## Sheets that contain phosphorus: mean nearest-neighbour distance, layer spacing and minimum direct gap

The table below lists the mean nearest-neighbour distance, layer spacing and minimum direct gap of 6 sheets that contain phosphorus, calculated with r2SCAN+D3(BJ) in the unnamed plane-wave code.

| crystal | form | mean nearest-neighbour distance (Å) | layer spacing (Å) | minimum direct gap (eV) |
|---|---|---|---|---|
| ZrTiP2Cl2 | 3 layers | 2.4809 | 6.00 | 0.878 |
| TiPBr | 2 layers | 2.4928 | 6.09 | 1.045 |
| Sn2AsPCl2 | 2 layers | 2.4035 | 6.54 | 0.695 |
| AgBiP2Se6 | 4 layers | 2.3266 | 6.68 | 1.837 |
| MgPSe3 | 2 layers | 2.3010 | 6.74 | 2.472 |
| Ge3As2P | 2 layers | 2.3901 | 6.79 | 1.351 |

A larger mean nearest-neighbour distance mostly went together with a smaller layer spacing. The trend did not hold for TiPBr compared with ZrTiP2Cl2. Although TiPBr had the larger mean nearest-neighbour distance (2.4928 Å versus 2.4809 Å), its layer spacing (6.09 Å) was larger than that of ZrTiP2Cl2 (6.00 Å). Ge3As2P came out with the largest layer spacing, 6.79 Å. At the other end, ZrTiP2Cl2 gave 6.00 Å.